**Crystals that contain oxygen: density and mean nearest-neighbour distance**

What follows are the calculated density and mean nearest-neighbour distance of 10 crystals that contain oxygen. The method was CHGNet 0.3.0, and the program was the chgnet package. No calculation was needed for the mean atomic mass. The chemical formula fixes it.

| crystal | density (g/cm³) | mean atomic mass (u) | mean nearest-neighbour distance (Å) |
|---|---|---|---|
| NbO2 (rutile) | 5.6 | 41.6 | 2.02 |
| ZrHfGe2O8 (C222) | 5.9 | 45.2 | 1.95 |
| Ge2N2O (Cc) | 4.6 | 37.9 | 1.81 |
| GaInO3 (R32) | 6.6 | 46.5 | 2.05 |
| NaMgBO3 (C2/c) | 2.8 | 17.7 | 1.70 |
| AlGa3O6 (Cm) | 5.2 | 33.2 | 1.85 |
| KLaCrO4 (Cmmm) | 5.0 | 42.0 | 2.10 |
| WGe3Pb3O12 (R3) | 5.9 | 64.0 | 1.87 |
| CrAg2O2 (P-3m1) | 7.2 | 59.9 | 2.11 |
| Sr3LiIrO6 (R-3c) | 6.0 | 50.7 | 2.16 |

At the top of the density scale sits CrAg2O2, with 7.2 g/cm³. At the bottom sits NaMgBO3, with 2.8 g/cm³. Crystals with a higher mean atomic mass tend to have a higher density as well. Compare WGe3Pb3O12 with GaInO3. The mean atomic mass is 64.0 u for WGe3Pb3O12 and 46.5 u for GaInO3. The density is 5.9 g/cm³ for WGe3Pb3O12 and 6.6 g/cm³ for GaInO3. So WGe3Pb3O12 has the higher mean atomic mass but the lower density. Heavier atoms alone do not make a crystal dense. In WGe3Pb3O12, each atom claims 18.1 Å³, against 11.6 Å³ in GaInO3. That extra space leaves WGe3Pb3O12 with the lower density. Density is mean atomic mass over volume per atom, and here the volume wins.